The table lists the band gap and formation energy of 20 crystals of space group Pc, calculated with r2SCAN in VASP. These calculations do not show whether every crystal listed can actually be made. Some are known only on paper.

```
crystal	band gap (eV)	formation energy (eV/atom)
Na2MgSiO4	4.60	-2.7158
Li2AlGaTe4	2.15	-0.8086
MgAs3P	0.36	-0.3108
Ga2CuAgTe3Se	0.00	-0.3508
ZrWO4	0.00	-2.7296
HfNbO4	0.00	-3.2053
Zn2SiGeP4	1.33	-0.3347
Y3InO6	4.32	-3.3573
Nb2AsN	0.00	-0.6804
Li2MgSnSe4	2.38	-1.1159
NaIn2AgSe4	0.91	-0.7580
InAgTeSe	0.15	-0.4373
TiWO4	0.00	-2.5654
TaNbW2Si6Ge2	0.00	-0.2690
ZnCd2WN4	1.80	-0.2351
ZrHf3Si4	0.00	-0.8858
Li2AlGaSe4	2.98	-1.1726
ZnAg2SiO4	1.01	-1.6284
HfTiSe4	0.48	-1.2039
Na2AlGaTe4	2.21	-0.7795
```

The table shows no clear relation between the formation energy and the band gap. Na2MgSiO4 and ZrWO4 have nearly the same formation energy (−2.7158 eV/atom and −2.7296 eV/atom) but clearly different values of the band gap, at 4.60 eV and 0.00 eV.